### Data for crystals of space group Immm that contain carbon: calculated formation energy, lattice parameter b and mean nearest-neighbour distance

The table below lists the formation energy, lattice parameter b and mean nearest-neighbour distance of 7 crystals of space group Immm that contain carbon. All values were calculated with MACE-MPA-0 in MACE.

| crystal | formation energy (eV/atom) | b (Å) | mean nearest-neighbour distance (Å) |
|---|---|---|---|
| ZrHf2C3 | −0.97 | 4.6765 | 2.3262 |
| Zr2HfCN2 | −1.55 | 4.5840 | 2.2825 |
| Ta2Nb3C5 | −0.59 | 4.4924 | 2.2355 |
| Nb2WCN2 | −0.53 | 4.4305 | 2.1318 |
| Mg3RuC4 | 0.20 | 4.5180 | 1.8284 |
| Ga3RuC4 | 0.68 | 4.0363 | 1.8209 |
| Si2SnCO8 | −1.51 | 6.0896 | 1.7032 |

The lattice parameter b and the formation energy tend to run in opposite directions here. Where the lattice parameter b is larger, the formation energy is mostly lower. ZrHf2C3 and Zr2HfCN2 show an exception. The lattice parameter b is larger for ZrHf2C3 (4.6765 Å, against 4.5840 Å for Zr2HfCN2), yet the formation energy of ZrHf2C3 is higher: −0.97 eV/atom against −1.55 eV/atom.